## Calculated change in volume per atom, maximum gap near the Fermi level, distance to the site's neighbours and substitution energy, point defects in crystals that contain cadmium

I computed change in volume per atom, maximum gap near the Fermi level, distance to the site's neighbours and substitution energy for 9 point defects in crystals that contain cadmium with PBEsol, using the unnamed plane-wave code. The results are in the table.

```
crystal	crystal structure	defect	change in volume (%)	max. gap near the Fermi level (eV)	mean distance to neighbours (Å)	substitution energy (eV)
MgZn4CdO6	Cm	Al-doped, cell of 24 atoms	-0.222	0.714	1.818	-2.730
MgCd2Hg2Te5	I-4m2	Se-doped, cell of 30 atoms	-1.169	0.252	2.686	-0.065
ZnCdSi2As4	I-4	Au-doped, cell of 64 atoms	0.301	0.561	2.513	1.077
CdAs2	I4_122	Sc-doped, cell of 24 atoms	-0.185	0.282	2.687	-0.879
MgZnCd2Te4	Amm2	Sb-doped, cell of 32 atoms	-0.114	0.807	2.715	1.732
Zn2CdHgS4	P3m1	Ga-doped, cell of 32 atoms	1.349	0.400	2.393	1.068
SrCd2AsP	P4mm	Au-doped, cell of 30 atoms	-0.758	0.817	3.068	0.520
CdSe	zinc blende	Bi-doped, cell of 32 atoms	2.721	0.869	2.833	1.968
Cd2SeS	P-4m2	Sb-doped, cell of 32 atoms	1.168	0.316	2.720	2.391
```

Crystals with a larger change in volume per atom mostly have a higher substitution energy too. Al-doped MgZn4CdO6 and Se-doped MgCd2Hg2Te5 go against this. Al-doped MgZn4CdO6 has the larger change in volume per atom (−0.222 % against −1.169 %), yet its substitution energy is lower: −2.730 eV against −0.065 eV. All defects here are neutral. Their energies refer to exchange of atoms with the pure elements.